## Computed surface energy and band gap for a set of films with (11-20) faces

Calculated values (WC, SIESTA) of the surface energy and band gap for 18 films with (11-20) faces follow.

```
crystal            crystal structure    film  surface energy (J/m²)  band gap (eV)
CuBi(11-20)                NiAs type  11.1 Å                   0.86          0.000
NiRu(11-20)                     R-3m   5.2 Å                   3.15          0.000
GaInBi2(11-20)                  R-3m   6.4 Å                   0.51          0.000
Si3C(11-20)                      R3m   4.9 Å                   1.23          0.000
MnBi(11-20)                NiAs type   8.4 Å                   0.98          0.000
AlInSbN(11-20)                  P3m1   5.8 Å                   0.48          0.000
Bi(11-20)                       R-3m   9.2 Å                   0.45          0.000
LuScBiSb(11-20)                  R3m   8.6 Å                   1.13          0.000
Si7C(11-20)                     P3m1   9.1 Å                   0.86          0.437
SnPbTeS(11-20)                   R3m   8.6 Å                   0.36          0.859
BaAgAs(11-20)               P6_3/mmc   4.6 Å                   0.86          0.987
InBP2(11-20)                     R3m   3.7 Å                   0.29          1.253
ZnSnTeC(11-20)                   R3m   3.8 Å                   0.52          1.308
ZnCdTeSe(11-20)                  R3m   6.6 Å                   0.41          1.709
Zn2TeS(11-20)                    R3m   8.1 Å                   0.30          1.990
Mg2Zn2SeS3(11-20)               P3m1   7.9 Å                   0.55          2.860
K4NaCl5(11-20)                  R-3m   6.6 Å                   0.33          4.508
LuF3(11-20)                    P-3m1   3.9 Å                   0.27          7.103
```

As a rule, a larger band gap goes with a lower surface energy, though not in every case. An exception: BaAgAs(11-20), with band gap 0.987 eV, has a surface energy of 0.86 J/m², while Bi(11-20), with band gap 0.000 eV, has 0.45 J/m². So BaAgAs(11-20) has the larger band gap, but its surface energy is higher. Surface energy ranges from 0.27 J/m² for LuF3(11-20) to 3.15 J/m² for NiRu(11-20).